Crystals that contain oxygen: band gaps

The band gaps of 10 crystals that contain oxygen were computed with RPBE in Quantum ESPRESSO. The table collects the results. Before these calculations, the structures were relaxed with PBE. The mean atomic mass follows directly from the formula and was not calculated.

| crystal | structure | mean atomic mass (u) | band gap (eV) |
|---|---|---|---|
| CaTiO3 | cubic perovskite | 27.2 | 1.95 |
| TiNbV2O8 | Pmmm | 30.9 | 0.00 |
| TiNbV2O8 | Cmmm | 30.9 | 0.00 |
| BaCaYAsO6 | F-43m | 43.7 | 3.51 |
| KTi2BiO6 | Amm2 | 44.0 | 2.60 |
| Ta2NbVO10 | Amm2 | 47.6 | 1.92 |
| W3MoO12 | Pmm2 | 52.5 | 0.44 |
| Hf3GeO8 | P4/mmm | 61.3 | 0.16 |
| HfO2 | P4_2/nmc | 70.2 | 4.93 |
| TaWO4 | Cmmm | 71.5 | 0.00 |

The mean atomic mass of HfO2 (70.2 u) is close to that of TaWO4 (71.5 u). The band gap, however, is 4.93 eV for HfO2 and 0.00 eV for TaWO4. No clear relation between the mean atomic mass and the band gap is apparent in these data.

With RPBE, calculated band gaps are usually smaller than measured values.